Effective electron mass and minimum direct gap across crystals of four elements

For 10 crystals of four elements, I give the effective electron mass and minimum direct gap below. These are calculated values, obtained with PBE as implemented in GPAW 26.7.0. Structures had been relaxed with PBEsol prior to these runs. The mean atomic mass needs no calculation. It is fixed by the formula.

```
crystal              electron mass (mₑ)  minimum direct gap (eV)  mean atomic mass (u)
CaTi2SnO6 (Fm-3m)                  0.60                      1.5                 35.05
Sc4ZnCdO8 (F-43m)                  0.40                      3.1                 34.69
Lu2AlGaO6 (Cm)                     0.38                      3.4                 54.26
Cs2Pb2I3Cl3 (P-4m2)                0.36                      1.5                116.73
GaInB2N4 (P3m1)                    0.30                      0.6                 32.77
Al8SbAs6P (Pmm2)                   0.23                      1.0                 51.13
MgZn2CdS4 (Pm)                     0.19                      2.0                 49.46
GeSnSeS (Pmc2_1)                   0.18                      0.9                 75.59
AlGaTlP3 (Imm2)                    0.09                      0.9                 65.67
AlGaInSb3 (Cm)                     0.03                      0.4                 96.13
```

As a rule, the effective electron mass is larger where the minimum direct gap is larger, with some exceptions. Compare Lu2AlGaO6 with CaTi2SnO6: Lu2AlGaO6 has the larger minimum direct gap (3.4 eV versus 1.5 eV), but an effective electron mass (0.38 mₑ) that is smaller than that of CaTi2SnO6 (0.60 mₑ). Likewise, MgZn2CdS4 and GaInB2N4 do not follow the pattern. The larger minimum direct gap belongs to MgZn2CdS4 (2.0 eV vs. 0.6 eV for GaInB2N4), while the effective electron mass of MgZn2CdS4, 0.19 mₑ, is smaller than that of GaInB2N4, 0.30 mₑ. Averaged over the 3 crystals that contain oxygen, the minimum direct gap is 2.7 eV, against 1.0 eV for the rest. I find the largest minimum direct gap for Lu2AlGaO6 (3.4 eV) and the smallest for AlGaInSb3 (0.4 eV).